### Calculated density, lattice parameter a and maximum atomic spin moment of crystals of space group P-6m2 that contain sulfur

Using VASP with PBE+D3(BJ), I calculated the density, lattice parameter a and maximum atomic spin moment of 12 crystals of space group P-6m2 that contain sulfur, and these are the values. Only the mean atomic mass is not a calculated quantity here, since it follows from the formula.

```
crystal	density (g/cm³)	mean atomic mass (u)	a (Å)	max. spin moment of an atom (μB)
VMnS4	4.081	39.02	3.093	1.126
NbMnS4	4.485	46.01	3.198	1.272
TaMnS4	5.847	60.69	3.205	1.317
VW3Se4S4	7.911	87.22	3.216	0.658
TaVS4	5.611	60.02	3.230	0.824
TaFeS4	5.853	60.84	3.233	1.502
TiV3Se4S4	4.874	53.73	3.255	0.844
VInSe2S2	5.356	64.64	3.359	0.620
TiTeS	5.382	69.18	3.408	0.176
VSnTe2S2	5.985	81.50	3.580	0.874
GaCuS2	4.080	49.35	3.694	0.229
Sc2CuSeS3	3.731	46.94	3.747	0.152
```

The largest maximum atomic spin moment I found is that of TaFeS4 (1.502 μB). The smallest maximum atomic spin moment is that of Sc2CuSeS3 (0.152 μB). Crystals with a larger lattice parameter a mostly have a smaller maximum atomic spin moment. An exception to this tendency: TaFeS4 has a lattice parameter a of 3.233 Å, above the 3.093 Å of VMnS4, but its maximum atomic spin moment (1.502 μB) is larger than that of VMnS4 (1.126 μB). I see a steady rise in the maximum atomic spin moment along VMnS4 1.126 μB, NbMnS4 1.272 μB, TaMnS4 1.317 μB, a series in which one element moves down its group. The 3 crystals that contain manganese have a mean maximum atomic spin moment of 1.238 μB, the others one of 0.653 μB. TaFeS4 and TiV3Se4S4 have nearly the same lattice parameter a (3.233 Å and 3.255 Å) but clearly different maximum atomic spin moments (1.502 μB and 0.844 μB).